Calculated values of maximum shift of a host atom, defect formation energy and outward shift of the neighbours across point defects in crystals that contain chlorine

Using UPET 0.3.1 at the PET-OMat-S level, we calculated the maximum shift of a host atom, defect formation energy and outward shift of the neighbours of 10 point defects in crystals that contain chlorine. The results are tabulated below.

```
crystal	crystal structure	defect	max. shift of a host atom (Å)	defect formation energy (eV)	mean outward shift of neighbours (Å)
Bi4BrCl3O4	Amm2	Bi vacancy (site 2 of 3), cell of 23 atoms	0.321	6.9	0.201
Li2BrCl	R-3m	Li vacancy, cell of 27 atoms	0.173	3.6	0.080
CsRbZrCl6	F-43m	Cs vacancy, cell of 35 atoms	0.048	4.0	0.047
Li6VCl8	Fm-3m	Cl vacancy (5-fold site), cell of 29 atoms	0.099	4.2	0.040
RbNiCl3	P6_3/mmc	Rb vacancy, cell of 29 atoms	0.075	3.7	0.039
CsCaCl3	Cmmm	Ca vacancy, −1.5% biaxial strain in the (110) plane, cell of 29 atoms	0.224	9.6	0.026
Cs2BrCl	P4/mmm	Cl-on-Br antisite, cell of 32 atoms	0.047	-0.4	-0.047
SbTeCl	–	Te-on-Cl antisite, sheet, cell of 36 atoms	0.166	1.6	-0.063
Ba3CaCl4F4	I4mm	Cl vacancy (13-fold site), cell of 23 atoms	0.442	4.5	-0.093
Li2ReCl6	–	Re-on-Li antisite, sheet, cell of 36 atoms	0.198	6.0	-0.143
```

In terms of defect formation energy, the extremes are the Ca vacancy in CsCaCl3 (9.6 eV) and the Cl-on-Br antisite in Cs2BrCl (-0.4 eV). Sorting the table by defect formation energy shows the maximum shift of a host atom generally increasing as well, with some exceptions. For the Cs vacancy in CsRbZrCl6 and the Te-on-Cl antisite in SbTeCl the pattern is reversed: the Cs vacancy in CsRbZrCl6 has the higher defect formation energy (4.0 eV vs 1.6 eV) but the smaller maximum shift of a host atom (0.048 Å vs 0.166 Å). The energies below are for neutral defects, taking the pure elements as the source and sink of the exchanged atoms.